Table of formation energy, density and volume per atom for crystals that contain oxygen

Listed here are the formation energy, density and volume per atom of 15 crystals that contain oxygen, each value calculated with PBEsol in CP2K.

```
crystal                   formation energy (eV/atom)  density (g/cm³)  volume per atom (Å³)
VO2 (rutile)                                  -2.436             4.73                   9.7
SrMn7O12 (Im-3)                               -1.974             5.45                  10.1
V2O5 (C2/c)                                   -2.286             4.25                  10.1
CaTiO3 (Pnma)                                 -3.274             4.05                  11.1
GeSnO4 (I4_1md)                               -1.601             6.32                  11.2
MgGa4CdO8 (F-43m)                             -1.890             5.75                  11.2
LaYGa2O6 (P4/mmm)                             -2.585             6.75                  11.4
Ga2CdO4 (R3m)                                 -1.623             6.18                  12.1
RbWO3 (cubic perovskite)                      -2.192             8.51                  12.4
Sr4Ti3O10 (I4/mmm)                            -3.239             5.06                  12.6
Ba2H3NO6 (P-62m)                              -1.622             4.01                  13.4
Sr2NbAsO6 (P4/mmm)                            -2.474             5.45                  13.4
La2TaNbO8 (P2)                                -3.255             6.89                  13.6
HfWO5 (Pmm2)                                  -2.717             7.57                  13.9
BaBiO3 (Fm-3m)                                -1.825             7.60                  17.2
```

The formation energy of GeSnO4, -1.601 eV/atom, is the highest in the table, and that of CaTiO3, -3.274 eV/atom, is the lowest. In these data the formation energy shows no clear dependence on the volume per atom.